# Worked example: bulk modulus and elastic constant C33 of crystals that contain tin

Below you will find 10 crystals that contain tin, together with their bulk modulus and elastic constant C33. These numbers were calculated using Quantum ESPRESSO and PBEsol. Unlike the other columns, the mean atomic mass is simply worked out from the formula of each crystal.

```
crystal,structure,bulk modulus (GPa),C33 (GPa),mean atomic mass (u)
GeSnO4,I-4m2,164,229,42.6
Si3Sn,R3m,74,155,50.7
Sn3N4,P6_3/m,117,263,58.9
GeSnS2,P4/mmm,66,170,63.9
SnC,P6_3mc,136,296,65.4
ZnAg2SnS4,I-42m,67,91,66.0
SiSn,R-3m,54,115,73.4
Ge3Sn,P-4m2,59,95,84.1
GeSnTe2,P4/mmm,52,153,111.6
Ge2SnPb,P-4m2,46,68,117.8
```

The bulk modulus and the mean atomic mass tend to move in opposite directions in this table, although not without exception. Compare SnC with Si3Sn. Although SnC has the higher bulk modulus of the two (136 GPa and 74 GPa), its mean atomic mass of 65.4 u is higher than the 50.7 u of Si3Sn. The bulk modulus ranges from 46 GPa for Ge2SnPb up to 164 GPa for GeSnO4.